**Computed electron affinity, minimum direct gap and ionisation energy across films that contain oxygen**

For 6 films that contain oxygen, we calculated the electron affinity, minimum direct gap and ionisation energy using PBEsol as implemented in SIESTA, and the results are collected here. We used structures previously relaxed at the HSE06 level.

```
crystal,crystal structure,film,electron affinity (eV),minimum direct gap (eV),ionisation energy (eV)
TiZnO3(10-11),R-3,16.7 Å,3.7,3.04,6.646
LaNbO4(101),I4_1/a,14.6 Å,1.0,4.22,5.173
AlWO4(110),C2/m,4.8 Å,3.9,0.99,4.924
SrSnO3(001),Pnma,5.7 Å,2.6,2.05,4.614
Sr3Al2O6(101),I4/mmm,11.0 Å,2.0,2.85,4.282
LaZnPO(100),P4/nmm,10.0 Å,2.7,1.19,3.762
```

Crystals with a larger electron affinity tend to have a smaller minimum direct gap. For TiZnO3(10-11) and SrSnO3(001) the pattern is reversed: TiZnO3(10-11) leads in electron affinity (3.7 eV against 2.6 eV), yet its minimum direct gap is larger (3.04 eV against 2.05 eV). At the two ends of the electron affinity range sit AlWO4(110), with 3.9 eV, and LaNbO4(101), with 1.0 eV.